Here we turn to 10 crystals of three elements. Their elastic constant C11 and Poisson's ratio, as listed in the table, come from calculations with PBEsol performed in VASP.

```
crystal,C11 (GPa),Poisson's ratio
SrGa3Pt (I4mm),118.7,0.32
Lu2InN3 (P-3m1),360.3,0.25
Cd5Se4S (R3m),80.0,0.37
GaIn2As3 (P3m1),102.3,0.28
InCuTe2 (I-42d),68.4,0.32
Sc5InN6 (P-3m1),419.2,0.22
TiAlN2 (P3m1),331.9,0.31
NaTaO2 (P6_3/mmc),412.3,0.22
Mg3Ag2S4 (P-43m),78.0,0.37
BeCuS2 (P-4m2),136.3,0.33
```

Broadly speaking, elastic constant C11 and Poisson's ratio move in opposite directions: the crystals whose elastic constant C11 is higher mostly show a lower Poisson's ratio. The tendency is not without exceptions. Thus Cd5Se4S has a higher elastic constant C11 than InCuTe2 (80.0 GPa against 68.4 GPa), yet its Poisson's ratio is higher: 0.37 compared with 0.32. A further exception is provided by BeCuS2 and GaIn2As3. Although BeCuS2 has the higher elastic constant C11 (136.3 GPa against 102.3 GPa), its Poisson's ratio is higher than that of GaIn2As3 (0.33 against 0.28). Splitting the table, one finds a mean Poisson's ratio of 0.36 among the 3 crystals that contain sulfur and of 0.27 among the others.